# Computed mean nearest-neighbour distance, linear thermal expansion coefficient at 300 K and Grüneisen parameter across elemental crystals

Calculated mean nearest-neighbour distance, linear thermal expansion coefficient at 300 K and Grüneisen parameter for 8 elemental crystals (PBE, VASP).

| crystal | mean nearest-neighbour distance (Å) | linear thermal expansion at 300 K (×10⁻⁶/K) | Grüneisen parameter at 300 K |
|---|---|---|---|
| Li (bcc) | 2.970 | 38.77 | 0.9 |
| Ca (fcc) | 3.905 | 20.93 | 1.1 |
| Pd (fcc) | 2.787 | 12.28 | 2.3 |
| Rh (fcc) | 2.708 | 8.83 | 2.3 |
| Ta (bcc) | 2.874 | 7.14 | 1.8 |
| Ir (fcc) | 2.738 | 6.81 | 2.5 |
| Mo (bcc) | 2.741 | 5.42 | 1.7 |
| C (diamond) | 1.547 | 1.11 | 0.8 |

- Ca has the largest mean nearest-neighbour distance, at 3.905 Å. C has the smallest, at 1.547 Å.
- In crystals whose linear thermal expansion coefficient at 300 K is larger, the mean nearest-neighbour distance is mostly larger.
- The trend fails for Rh and Mo. Although the linear thermal expansion coefficient at 300 K of Rh is larger (8.83 ×10⁻⁶/K, against 5.42 ×10⁻⁶/K), its mean nearest-neighbour distance is smaller, at 2.708 Å against 2.741 Å.